VASP was used with r2SCAN to calculate band gap on the k-point mesh and maximum atomic spin moment. The calculations cover 19 crystals of space group P4_322. The table below gives the results. The calculations start from structures that had already been relaxed with PBE+U. A gap below 0.1 eV counts as zero. Unlike the other values, the mean atomic mass requires no calculation. The formula determines it.

| crystal | gap on the k-point mesh (eV) | max. spin moment of an atom (μB) | mean atomic mass (u) |
|---|---|---|---|
| ZnCrCdO4 | 0.00 | 2.2 | 42.0 |
| NaVSbO4 | 0.00 | 1.8 | 37.1 |
| VTlSbO4 | 0.00 | 0.0 | 63.0 |
| VCuBiO4 | 0.11 | 1.0 | 55.4 |
| NaVCuO4 | 0.19 | 0.7 | 28.8 |
| NaCrSbO4 | 0.34 | 3.7 | 37.2 |
| LiCrSbO4 | 0.39 | 3.7 | 35.0 |
| LiNbFeO4 | 0.61 | 3.6 | 31.4 |
| LiCrBiO4 | 0.65 | 1.9 | 47.4 |
| TaFeAgO4 | 0.67 | 3.6 | 58.4 |
| NaMnSbO4 | 1.26 | 4.5 | 37.7 |
| LiNbVO4 | 1.29 | 2.5 | 30.7 |
| NbCoAgO4 | 1.44 | 2.6 | 46.2 |
| TaMnCuO4 | 1.57 | 4.5 | 51.9 |
| ZnCrRhO4 | 1.63 | 2.9 | 40.6 |
| TaMnTlO4 | 2.00 | 4.5 | 72.0 |
| NaTaCoO4 | 2.01 | 2.7 | 46.7 |
| LiTaMnO4 | 3.24 | 4.5 | 43.8 |
| Li2MnF4 | 3.90 | 4.6 | 20.7 |

The largest maximum atomic spin moment in the table is that of Li2MnF4, 4.6 μB. The smallest is that of VTlSbO4, 0.0 μB. Sorting by band gap on the k-point mesh gives a rough picture of the maximum atomic spin moment. Crystals with a larger band gap on the k-point mesh mostly also have a larger maximum atomic spin moment. Compare LiNbVO4 with NaCrSbO4. The band gap on the k-point mesh is 1.29 eV for LiNbVO4 and 0.34 eV for NaCrSbO4, so it is larger for LiNbVO4. The maximum atomic spin moment is 2.5 μB for LiNbVO4 and 3.7 μB for NaCrSbO4, which is smaller for LiNbVO4.